**Surface energy and work function of films that contain silicon**

Below are the surface energy and work function for 7 films that contain silicon. All values come from PBE calculations that I ran in Quantum ESPRESSO.

| crystal | crystal structure | film | surface energy (J/m²) | work function (eV) |
|---|---|---|---|---|
| SrPtSi(001) | P2_13 | 9.8 Å | 1.127 | 3.341 |
| TaNbSi(11-20) | P3m1 | 6.7 Å | 1.301 | 3.946 |
| CdCo2Si(110) | P4/mmm | 3.9 Å | 1.654 | 4.529 |
| RuSi(001) | P2_13 | 16.6 Å | 2.101 | 4.692 |
| TiPtSi(001) | Pnma | 14.8 Å | 2.264 | 4.236 |
| TiMoSi4(110) | F222 | 8.2 Å | 2.290 | 4.248 |
| Zr3VRu3Si2(10-10) | P-62m | 22.9 Å | 2.544 | 3.478 |

Within this table, the surface energy does not follow the work function in either direction. I find the highest surface energy for Zr3VRu3Si2(10-10), 2.544 J/m², and the lowest surface energy for SrPtSi(001), 1.127 J/m².